### Calculated minimum direct gap and ionisation energy of films with (110) faces

Calculated values of the minimum direct gap and ionisation energy are reported here for 6 films with (110) faces. All calculations used HISS+SOC as implemented in the unnamed plane-wave code. The structures used here are those obtained from an earlier relaxation with HSE06.

| crystal | crystal structure | film | minimum direct gap (eV) | ionisation energy (eV) |
|---|---|---|---|---|
| Ba4P2O(110) | Cmce | 9.7 Å | 1.56 | 2.8 |
| GaAlSb2(110) | I-42d | 4.3 Å | 2.18 | 5.6 |
| GaAlAs2(110) | I-42d | 10.0 Å | 2.22 | 5.8 |
| CdSiP2(110) | I-42d | 6.0 Å | 1.47 | 6.0 |
| Mg2SbN3(110) | Cmc2_1 | 10.2 Å | 2.99 | 6.6 |
| Bi2SeO6(110) | Ccce | 5.3 Å | 4.59 | 7.7 |

Minimum direct gap and ionisation energy broadly go together in this set, with a larger minimum direct gap usually matched by a higher ionisation energy. The tendency does not hold for GaAlSb2(110) and CdSiP2(110). Although GaAlSb2(110) has a larger minimum direct gap (2.18 eV, against 1.47 eV for CdSiP2(110)), its ionisation energy of 5.6 eV is lower than the 6.0 eV of CdSiP2(110). The highest ionisation energy in the table belongs to Bi2SeO6(110) (7.7 eV). The lowest belongs to Ba4P2O(110) (2.8 eV).